Computed values of the mean nearest-neighbour distance, linear thermal expansion coefficient at 300 K and Grüneisen parameter are given for 10 crystals that contain thallium. We used PET-OMAD-S within UPET.

| crystal | structure | mean nearest-neighbour distance (Å) | linear thermal expansion at 300 K (×10⁻⁶/K) | Grüneisen parameter at 300 K |
|---|---|---|---|---|
| MgTl | CsCl type | 3.13 | 28.60 | 1.91 |
| LuTlS2 | R-3m | 2.80 | 7.82 | 0.67 |
| Lu3TlC | Pm-3m | 2.56 | 9.97 | 1.44 |
| Tl2Bi2Te3Se | Cm | 3.09 | 20.69 | 1.54 |
| Y2TlAg | Heusler | 3.17 | 16.35 | 1.90 |
| TlBiS2 | R-3m | 2.90 | 24.32 | 2.03 |
| Sc3TlB | Pm-3m | 2.51 | 8.93 | 1.06 |
| CaTl | CsCl type | 3.31 | 21.20 | 1.52 |
| CaTl3 | Cu3Au type | 3.37 | 30.28 | 2.23 |
| TlBr | rock salt | 3.28 | 31.54 | 1.73 |

In most cases, the crystals with a larger mean nearest-neighbour distance also have a larger linear thermal expansion coefficient at 300 K. Compare Y2TlAg with TlBiS2. The mean nearest-neighbour distance is larger for Y2TlAg (3.17 Å against 2.90 Å). The linear thermal expansion coefficient at 300 K is smaller for Y2TlAg (16.35 ×10⁻⁶/K against 24.32 ×10⁻⁶/K). CaTl and MgTl form one more exception. The larger mean nearest-neighbour distance belongs to CaTl (3.31 Å, compared with 3.13 Å for MgTl). The linear thermal expansion coefficient at 300 K of CaTl, at 21.20 ×10⁻⁶/K, is smaller than the 28.60 ×10⁻⁶/K found for MgTl.